The table below lists the outward shift of the neighbours and defect formation energy of 12 cadmium vacancies. All values were calculated with PBEsol in VASP.

```
crystal,crystal structure,defect,mean outward shift of neighbours (Å),defect formation energy (eV)
CdHgTeS,P3m1,"Cd vacancy, +0.8% biaxial strain in the (0001) plane, cell of 35 atoms",-0.377,2.1
CdHg2Te3,P3m1,"Cd vacancy, cell of 23 atoms",-0.260,2.1
Be3Cd3SeS5,P3m1,"Cd vacancy (site 2 of 3), cell of 35 atoms",-0.222,3.0
Cd2HgSe3,P3m1,"Cd vacancy (site 2 of 2), cell of 23 atoms",-0.194,3.0
Zn2Cd2SeS3,P3m1,"Cd vacancy (site 2 of 2), cell of 31 atoms",-0.158,3.6
ZnCd6S7,R3,"Cd vacancy (site 2 of 2), cell of 27 atoms",-0.123,4.0
Cd6SeS5,Cm,"Cd vacancy (site 3 of 6), cell of 23 atoms",-0.115,3.8
YCdPt,I4mm,"Cd vacancy, cell of 26 atoms",-0.082,0.1
Al4Cd,R-3m,"Cd vacancy, cell of 34 atoms",-0.072,0.0
CdPt3,Cu3Au type,"Cd vacancy, cell of 31 atoms",-0.071,1.3
ScCd3,P6_3/mmc,"Cd vacancy, cell of 23 atoms",-0.036,1.3
CdTiO3,Imma,"Cd vacancy, cell of 39 atoms",0.119,4.5
```

At 4.5 eV, the Cd vacancy in CdTiO3 tops the table in defect formation energy, while the Cd vacancy in Al4Cd sits at the bottom with 0.0 eV. If you sort the entries by defect formation energy, the outward shift of the neighbours does not follow any clear pattern. The defects are neutral, and their energies are for atoms exchanged with the pure elements.